### Zinc vacancies in crystals that contain sulfur and their calculated outward shift of the neighbours and defect formation energy

For 11 zinc vacancies in crystals that contain sulfur, we calculated the outward shift of the neighbours and defect formation energy with PET-OMat-S+D3(BJ), using UPET. The results are collected in the table below.

| crystal | crystal structure | defect | mean outward shift of neighbours (Å) | defect formation energy (eV) |
|---|---|---|---|---|
| ZnS | P4_2/mnm | Zn vacancy, cell of 31 atoms | -0.08 | 2.5 |
| Mg3ZnS4 | Pm-3m | Zn vacancy, cell of 31 atoms | 0.14 | 2.6 |
| Zn6TeSeS4 | P3m1 | Zn vacancy (site 3 of 6), cell of 35 atoms | -0.09 | 2.7 |
| MgZn5Se3S3 | P3m1 | Zn vacancy (site 4 of 5), cell of 35 atoms | -0.16 | 3.1 |
| Zn3Se2S | P3m1 | Zn vacancy (next to 1 S and 3 Se), cell of 23 atoms | -0.13 | 3.2 |
| ZnHgS2 | Cm | Zn vacancy, +0.5% biaxial strain in the (10-10) plane, cell of 31 atoms | -0.07 | 3.4 |
| Zn3CdHgS5 | R3m | Zn vacancy (site 2 of 3), cell of 29 atoms | -0.03 | 3.8 |
| Zn5CdS6 | P3m1 | Zn vacancy (site 3 of 5), cell of 47 atoms | -0.07 | 3.8 |
| Zn3CdS4 | P3m1 | Zn vacancy (site 2 of 3), cell of 31 atoms | -0.08 | 3.8 |
| Zn5SeS4 | I-4 | Zn vacancy (next to 3 S and 1 Se), cell of 29 atoms | -0.13 | 3.9 |
| MgZn2CdS4 | P3m1 | Zn vacancy (site 1 of 2), cell of 31 atoms | -0.01 | 4.0 |

The data give no clear sign that the outward shift of the neighbours depends on the defect formation energy. The 4 crystals that contain cadmium have a mean defect formation energy of 3.8 eV, the others one of 3.1 eV.